## Mean nearest-neighbour distance and density of crystals of space group C2/m

For 9 crystals of space group C2/m, the mean nearest-neighbour distance and density were calculated with PBE, using GPAW, and are listed in the table. The column for mean atomic mass needs no calculation, since the formula determines it.

```json
[
  {"crystal": "BaSrAl4Ga4", "mean nearest-neighbour distance (Å)": 2.802, "mean atomic mass (u)": 61.2, "density (g/cm³)": 4.5},
  {"crystal": "Ge3Sn2S5", "mean nearest-neighbour distance (Å)": 2.676, "mean atomic mass (u)": 61.6, "density (g/cm³)": 4.6},
  {"crystal": "HfMo2SnS8", "mean nearest-neighbour distance (Å)": 2.454, "mean atomic mass (u)": 62.1, "density (g/cm³)": 4.7},
  {"crystal": "AlRh", "mean nearest-neighbour distance (Å)": 2.578, "mean atomic mass (u)": 64.9, "density (g/cm³)": 7.7},
  {"crystal": "SiGeSn2", "mean nearest-neighbour distance (Å)": 2.554, "mean atomic mass (u)": 84.5, "density (g/cm³)": 4.9},
  {"crystal": "CdBiS2Br", "mean nearest-neighbour distance (Å)": 2.659, "mean atomic mass (u)": 93.1, "density (g/cm³)": 5.9},
  {"crystal": "Pb2BiSbS6", "mean nearest-neighbour distance (Å)": 2.648, "mean atomic mass (u)": 93.8, "density (g/cm³)": 5.9},
  {"crystal": "WSiGe", "mean nearest-neighbour distance (Å)": 2.632, "mean atomic mass (u)": 94.9, "density (g/cm³)": 10.8},
  {"crystal": "MgZn2Cd2Te5", "mean nearest-neighbour distance (Å)": 2.893, "mean atomic mass (u)": 101.8, "density (g/cm³)": 6.4}
]
```

The density is highest for WSiGe and lowest for BaSrAl4Ga4, with values of 10.8 g/cm³ and 4.5 g/cm³. Crystals with a higher density tend to have a higher mean atomic mass as well. Compare AlRh with Pb2BiSbS6: the density is 7.7 g/cm³ for AlRh and 5.9 g/cm³ for Pb2BiSbS6, so AlRh has the higher density. Its mean atomic mass, however, is lower, 64.9 u against 93.8 u. Density is mean atomic mass divided by volume per atom. For Pb2BiSbS6, the volume per atom is 26.523 Å³ against 14.092 Å³ for AlRh, and this difference is large enough to make Pb2BiSbS6 less dense despite its heavier atoms. The 3 crystals that contain tin have a mean density of 4.7 g/cm³, while the others have a mean of 6.9 g/cm³.